All entries are calculated values: the minimum optical phonon frequency, formation energy, volume per atom and maximum zone-centre phonon frequency without LO shift of 15 crystals that contain iridium, computed with MACE-MPA-0 using MACE.

```
crystal,structure,min. optical phonon at Γ (cm⁻¹),formation energy (eV/atom),volume per atom (Å³),"max. phonon at Γ, no LO shift (cm⁻¹)"
Zn4CdAu2Ir,R-3m,32,-0.12,15.969,163.45
FeCoIr6,P4/mmm,93,0.00,13.854,210.94
Cu3Ir,P6_3/mmc,63,0.14,12.637,224.23
NiCuIr2,I4/mmm,106,0.15,13.012,226.02
Co2RhIr,P2/m,-134,0.24,13.362,227.56
Cu5Ir,R-3m,-86,0.38,13.579,243.02
NiIr2SiGe2,P3m1,42,-0.15,14.825,308.78
Al9AgIrRu,P4mm,41,-0.26,14.917,325.58
PdIrRu2Si2,P-6m2,-128,-0.33,13.561,353.72
Co2IrRuSi8,Pmmm,61,-0.43,14.083,361.02
NiIrSi4,P4/mmm,107,-0.44,14.525,361.67
Al2Co2CuIr,P-4m2,-39,0.05,15.495,375.71
Ir6MoSi6,P6/mmm,-153,-0.24,14.345,482.43
IrO2,rutile,132,-0.94,11.110,660.93
Sr2LaIrO6,R-3,80,-2.44,15.174,674.94
```

Sr2LaIrO6 and Zn4CdAu2Ir mark the two ends of the maximum zone-centre phonon frequency without LO shift range, at 674.94 cm⁻¹ and 163.45 cm⁻¹ respectively. A higher formation energy is, for most entries, accompanied by a lower maximum zone-centre phonon frequency without LO shift. Compared with Zn4CdAu2Ir, Cu5Ir combines a higher formation energy (0.38 eV/atom versus -0.12 eV/atom) with a higher maximum zone-centre phonon frequency without LO shift (243.02 cm⁻¹ versus 163.45 cm⁻¹), contrary to the tendency stated above. Imaginary phonon frequencies are listed in the table as negative values. Any such value shows that the structure, in this form, is not stable.